Below are 12 crystals of three elements. For each one the table gives the Poisson's ratio, longitudinal speed of sound, Debye temperature and volume per atom, as calculated with PET-OMat-S in UPET 0.3.1.

| crystal | Poisson's ratio | longitudinal speed of sound (km/s) | elastic Debye temperature (K) | volume per atom (Å³) |
|---|---|---|---|---|
| HfGeO4 (Pmn2_1) | 0.27 | 6.8 | 560.59 | 11.22 |
| Al2CoRu (Heusler) | 0.26 | 6.8 | 555.36 | 12.65 |
| Al3CuRu2 (Cmmm) | 0.26 | 6.5 | 514.14 | 13.40 |
| Sc3SnC (Pm-3m) | 0.19 | 6.6 | 507.74 | 18.65 |
| Co10NiAg (P3m1) | 0.31 | 5.5 | 426.93 | 11.46 |
| MnFeNi2 (I4/mmm) | 0.20 | 4.7 | 426.33 | 11.29 |
| FeNi2Pt (Pmma) | 0.27 | 4.9 | 392.84 | 12.42 |
| Ni3SeS (R3) | 0.32 | 5.2 | 362.86 | 14.21 |
| Ni3SeS (R32) | 0.32 | 5.1 | 359.65 | 14.25 |
| Ni3SeS (P3) | 0.33 | 5.1 | 359.25 | 14.28 |
| CoPdGe (P4/nmm) | 0.36 | 4.8 | 309.69 | 13.86 |
| AgGaS2 (I-42d) | 0.35 | 4.4 | 251.70 | 22.11 |

The highest Poisson's ratio in the table belongs to CoPdGe (0.36). The lowest Poisson's ratio belongs to Sc3SnC (0.19). Crystals with a higher Poisson's ratio tend to have a lower Debye temperature, though there are exceptions.

Exceptions exist. Take HfGeO4: its Poisson's ratio, 0.27, is higher than that of MnFeNi2, 0.20. Yet its Debye temperature, 560.59 K, is higher than that of MnFeNi2, 426.33 K. Splitting the table, the 4 entries that contain sulfur come out at a mean Poisson's ratio of 0.33, compared with 0.27 for the remainder.